### Surface energy, band gap, electron affinity and ionisation energy of selected films with (001) faces

The surface energy, band gap, electron affinity and ionisation energy of 13 films with (001) faces were determined by PBEsol calculations in VASP and are presented below.

| crystal | crystal structure | film | surface energy (J/m²) | band gap (eV) | electron affinity (eV) | ionisation energy (eV) |
|---|---|---|---|---|---|---|
| Cs2Te(001) | Pnma | 17.1 Å | 0.177 | 1.8 | 1.4 | 3.1 |
| Li4HN(001) | I4_1/a | 4.9 Å | 0.846 | 1.2 | 1.4 | 2.6 |
| MgHf2O5(001) | Cmcm | 15.5 Å | 1.836 | 3.7 | 1.8 | 5.4 |
| LaTaO4(001) | P2_1/c | 11.5 Å | 0.950 | 3.9 | 1.8 | 5.7 |
| NaMgAs(001) | P4/nmm | 14.2 Å | 0.288 | 1.0 | 2.0 | 3.0 |
| BaI2(001) | Pnma | 21.1 Å | 0.182 | 3.2 | 2.4 | 5.6 |
| ScAlN2(001) | I4_1/amd | 8.3 Å | 1.552 | 1.2 | 2.6 | 3.8 |
| ZrO2(001) | P2_1/c | 7.8 Å | 1.449 | 3.8 | 3.3 | 7.2 |
| SiGeN2O(001) | P2_1 | 19.3 Å | 1.592 | 2.8 | 3.8 | 6.5 |
| ThS2(001) | Pnma | 17.1 Å | 0.731 | 1.2 | 3.8 | 5.1 |
| PbSe(001) | rock salt | 15.3 Å | 0.258 | 0.6 | 3.9 | 4.4 |
| NaVO3(001) | C2/c | 8.3 Å | 0.424 | 3.0 | 4.0 | 6.9 |
| Li2PtF6(001) | P4_2/mnm | 4.6 Å | 0.335 | 2.3 | 4.4 | 6.7 |

Among the crystals considered, LaTaO4(001) has the largest band gap (3.9 eV), while PbSe(001) has the smallest (0.6 eV). A higher ionisation energy is, for the most part, accompanied by a larger band gap. This tendency is not without exceptions. Although Li2PtF6(001) has the higher ionisation energy (6.7 eV against 5.4 eV for MgHf2O5(001)), its band gap of 2.3 eV is smaller than that of MgHf2O5(001), 3.7 eV. Averaged over the 5 crystals that contain oxygen, the band gap is 3.4 eV. The other crystals average 1.6 eV.